Here we compare 13 point defects in crystals that contain gallium. For each one the table gives the gap between filled and empty levels and defect formation energy. The values come from PBE calculations in ABINIT 10.8.3.

```
crystal	crystal structure	defect	gap between filled and empty levels (eV)	defect formation energy (eV)
AlGa3In2N6	Cm	Al interstitial, cell of 37 atoms	0.000	5.3
GaAlP2	R3m	Ga interstitial, cell of 29 atoms	0.000	3.5
AlGa5P6	Cm	P-on-Ga antisite (site 5 of 5), cell of 24 atoms	0.000	2.6
Al2GaN3	Cmc2_1	N-on-Al antisite (site 2 of 2), cell of 24 atoms	0.107	9.1
Al3GaB2N6	Cm	Al interstitial, cell of 37 atoms	0.150	2.0
AlGa3B2P6	Pm	P-on-Ga antisite (site 3 of 3), cell of 24 atoms	0.000	2.0
AlGaO3	Cm	O vacancy (site 3 of 6), cell of 29 atoms	3.130	3.5
AlGa4P5	Cm	P interstitial, cell of 31 atoms	0.052	3.2
ScAlGa2O6	Cm	Ga vacancy (site 2 of 2), cell of 29 atoms	0.271	8.5
Al5GaN6	Cm	N vacancy (site 6 of 6), cell of 35 atoms	0.140	5.8
AlGaInP3	P3m1	P-on-Ga antisite, cell of 24 atoms	0.000	2.4
Ga2CdO4	spinel	Cd vacancy, cell of 27 atoms	0.000	5.2
Ga4InN5	R3m	In-on-Ga antisite (site 3 of 4), cell of 30 atoms	0.578	1.3
```

Compare the gap between filled and empty levels with the defect formation energy. No clear trend links them in this set. The 3 crystals that contain oxygen have a mean gap between filled and empty levels of 1.134 eV. The others have a mean of 0.103 eV. We treat the defects as neutral. The energies refer to atoms exchanged with the pure elements.